Table of density and lattice parameter a for crystals with the wurtzite structure

The data set covers 8 crystals with the wurtzite structure. Their density and lattice parameter a are computed values, from PBE+SOC calculations run in SIESTA. The column giving mean atomic mass is obtained from each formula and is not an outcome of the calculations.

```
crystal	density (g/cm³)	mean atomic mass (u)	a (Å)
ZnO	5.495	41	3.286
GaP	3.936	50	3.904
CdO	6.289	64	3.680
InN	6.492	64	3.610
LiI	3.218	67	4.615
BeTe	5.037	68	3.981
ZnTe	5.453	96	4.368
CdTe	5.557	120	4.669
```

The values of lattice parameter a span from 3.286 Å (ZnO) up to 4.669 Å (CdTe). Sorting the table by lattice parameter a shows that the mean atomic mass is mostly higher where the lattice parameter a is larger, though not in every case. One counter-example is GaP, whose lattice parameter a of 3.904 Å is larger than the 3.610 Å of InN. Even so, its mean atomic mass is lower, at 50 u compared with 64 u. The mean lattice parameter a is 4.339 Å for the 3 crystals that contain tellurium and 3.819 Å for those that do not. Although their lattice parameter a is almost identical, 4.615 Å for LiI and 4.669 Å for CdTe, the two differ markedly in mean atomic mass: 67 u against 120 u.